# Mean nearest-neighbour distance, density of states near the Fermi level and work function in a set of films with (110) faces

Below you'll find mean nearest-neighbour distance, density of states near the Fermi level and work function of 13 films with (110) faces, as calculated with r2SCAN in the unnamed plane-wave code.

```
crystal          crystal structure                     film  mean nearest-neighbour distance (Å)  DOS within 0.2 eV of the Fermi level (states/eV per atom)  work function (eV)
VO2(110)                  P4_2/mnm                    6.4 Å                                 1.80                                                        0.2                5.56
Ta3W2C5(110)                     –    8 Å, W at the surface                                 2.00                                                        0.5                4.71
CuSe(110)              zinc blende                    9.6 Å                                 2.32                                                        0.8                5.95
Ta2Ni3(110)                 P4/nmm                    4.4 Å                                 2.41                                                        0.7                4.60
RuSi(110)                CsCl type                    6.1 Å                                 2.49                                                        0.5                4.92
Al5CoRu4(110)               P4/mmm                    8.3 Å                                 2.53                                                        0.9                4.80
TaNb4Mo5(110)               P4/mmm                    4.5 Å                                 2.64                                                        1.3                4.44
TaNbRu2(110)                P4/mmm                    6.4 Å                                 2.65                                                        0.7                4.64
Sc2Ta2GaAs(110)               F222                   11.4 Å                                 2.71                                                        0.5                3.61
Y2ZnPt(110)                 P4/mmm                    5.0 Å                                 2.84                                                        0.9                3.33
ZrAg5(110)                  P4/mmm                    6.2 Å                                 2.86                                                        0.5                4.09
Li5Sc2(110)                      –  11 Å, Sc at the surface                                 3.04                                                        1.1                3.21
MgSc(110)                CsCl type                    7.6 Å                                 3.06                                                        1.4                3.92
```

Of all entries, CuSe(110) shows the largest work function, 5.95 eV, and Li5Sc2(110) the smallest, 3.21 eV. In general, a larger work function goes with a smaller mean nearest-neighbour distance in this table. Against the tendency, RuSi(110) and Ta3W2C5(110) stand the other way round in mean nearest-neighbour distance: RuSi(110) has the larger work function (4.92 eV vs. 4.71 eV), but a mean nearest-neighbour distance of 2.49 Å, which is larger than 2.00 Å. There is also a mismatch between Al5CoRu4(110) and Ta2Ni3(110). With 4.80 eV, Al5CoRu4(110) has a larger work function than Ta2Ni3(110) at 4.60 eV, and still the mean nearest-neighbour distance of Al5CoRu4(110), 2.53 Å, is larger than the 2.41 Å found for Ta2Ni3(110). The 3 crystals that contain scandium have a mean work function of 3.58 eV, the others one of 4.70 eV. With work function values of 4.71 eV and 4.80 eV, Ta3W2C5(110) and Al5CoRu4(110) are nearly matched, whereas their mean nearest-neighbour distance comes out at 2.00 Å and 2.53 Å.